Calculated density, degree of spin polarisation near the Fermi level and lattice parameter a of crystals of space group Pm-3m

We begin with a table of 15 crystals of space group Pm-3m, giving the density, degree of spin polarisation near the Fermi level and lattice parameter a of each as calculated with PBEsol in the program VASP.

| crystal | density (g/cm³) | degree of spin polarisation (%) | a (Å) |
|---|---|---|---|
| CeIr3B | 16.1 | 38.5 | 4.2213 |
| Hf3CrN4 | 12.3 | 6.6 | 4.4306 |
| Fe3ReN | 11.8 | 46.5 | 3.7268 |
| Cr3PtN | 11.1 | 5.6 | 3.7934 |
| GdRh3B | 11.0 | 0.1 | 4.1630 |
| GdNi3B | 9.0 | 1.8 | 3.9876 |
| Gd3InN | 8.9 | 31.7 | 4.8144 |
| InFe3C | 8.8 | 56.0 | 3.8141 |
| Ce3InO | 8.2 | 25.6 | 4.8114 |
| Pr3InO | 8.2 | 88.8 | 4.8315 |
| GaFe3B | 7.6 | 70.9 | 3.7803 |
| AlFe3H | 6.8 | 80.6 | 3.6362 |
| AlFe3Ge | 5.7 | 61.5 | 4.2712 |
| EuB6 | 5.1 | 94.3 | 4.1267 |
| NdB6 | 5.0 | 96.3 | 4.1057 |

No crystal in the table exceeds the degree of spin polarisation near the Fermi level of NdB6, which is 96.3 %, and none falls below that of GdRh3B, which is 0.1 %. The density and the degree of spin polarisation near the Fermi level broadly move in opposite directions: the crystals with a higher density are, for the most part, those with a lower degree of spin polarisation near the Fermi level.

Compare CeIr3B with GdNi3B: CeIr3B has the higher density, 16.1 g/cm³ as against 9.0 g/cm³, and yet its degree of spin polarisation near the Fermi level (38.5 %) is higher than that of GdNi3B (1.8 %). Of the crystals listed, 3 contain gadolinium. Their mean degree of spin polarisation near the Fermi level is 11.2 %, against 55.9 % for the others.